### Computed formation energy, maximum atomic spin moment and mean nearest-neighbour distance for crystals that contain rhenium

Listed below are 10 crystals that contain rhenium together with their formation energy, maximum atomic spin moment and mean nearest-neighbour distance, as calculated with PBEsol using VASP 6.6.1.

\begin{tabular}{lrrr}
\hline
crystal & formation energy (eV/atom) & max. spin moment of an atom (μB) & mean nearest-neighbour distance (Å) \\
\hline
ReSnO5 (Amm2) & -1.449 & 0.324 & 1.894 \\
Li4ReO4 (I4/m) & -1.782 & 0.062 & 1.897 \\
Hg2Re2O7 (Fd-3m) & -1.127 & 0.387 & 2.019 \\
FeNi5PdRe (P4/mmm) & 0.031 & 3.016 & 2.506 \\
MnAl2ReGe2 (P-4m2) & -0.123 & 2.525 & 2.532 \\
Ca3CrReSe7 (I4mm) & -0.795 & 2.925 & 2.590 \\
MnReSb8 (P1) & 0.145 & 1.797 & 2.600 \\
MnAl2RePb2 (P-4m2) & 0.203 & 2.792 & 2.665 \\
ErAg4Re (F-43m) & 0.427 & 2.543 & 2.816 \\
EuReBiSb (I4/mmm) & -0.077 & 6.489 & 2.940 \\
\hline
\end{tabular}

With 6.489 μB, the maximum atomic spin moment of EuReBiSb is the largest in the table. That of Li4ReO4, 0.062 μB, is the smallest. In general, a larger mean nearest-neighbour distance goes with a larger maximum atomic spin moment, although the trend is not strict. The trend does not hold for MnReSb8 and FeNi5PdRe. Although the mean nearest-neighbour distance of MnReSb8 is larger, at 2.600 Å compared with 2.506 Å, its maximum atomic spin moment is smaller: 1.797 μB against 3.016 μB.